Calculated band gap, electron affinity and ionisation energy of films that contain germanium

The table below lists the band gap, electron affinity and ionisation energy of 11 films that contain germanium, calculated with PBEsol in SIESTA. Before these calculations, all structures had been relaxed using PBE.

| crystal | crystal structure | film | band gap (eV) | electron affinity (eV) | ionisation energy (eV) |
|---|---|---|---|---|---|
| ZrGeO4(100) | I-4m2 | 3.9 Å | 3.017 | 4.6 | 7.66 |
| Ge2Sn(11-20) | P3m1 | 4.3 Å, H-capped | 1.615 | 3.3 | 4.91 |
| SiGe(10-10) | R-3m | 5.7 Å, H-capped | 1.583 | 3.3 | 4.91 |
| SiGe3(11-20) | R3m | 6.0 Å, H-capped | 1.426 | 3.2 | 4.59 |
| Ag2GeS3(010) | Cmc2_1 | 7.0 Å | 1.316 | 4.4 | 5.71 |
| Ge4Se5S3(100) | C2 | 10.2 Å | 1.258 | 4.3 | 5.58 |
| Ge2SiN4(010) | P2_1/m | 6.1 Å | 1.256 | 4.8 | 6.08 |
| SiGeO4(100) | P2_1 | 13.2 Å | 0.977 | 5.7 | 6.69 |
| Si2GeN4(010) | P2_1/m | 7.5 Å | 0.863 | 4.9 | 5.76 |
| Ge3N4(0001) | P6_3/m | 7.8 Å | 0.633 | 5.2 | 5.78 |
| Si2GeSnC2(010) | Cm | 7.0 Å | 0.224 | 4.5 | 4.71 |

Of the crystals listed, SiGeO4(100) has the largest electron affinity, at 5.7 eV, and SiGe3(11-20) has the smallest, at 3.2 eV. Across the table, the electron affinity is usually larger where the ionisation energy is higher. Against this tendency, the electron affinity of ZrGeO4(100) is smaller than that of Ge3N4(0001), 4.6 eV as opposed to 5.2 eV, even though ZrGeO4(100) has the higher ionisation energy of the two (7.66 eV as opposed to 5.78 eV). Averaged over the 3 crystals that contain nitrogen, the electron affinity is 5.0 eV. The remaining crystals give a mean of 4.2 eV.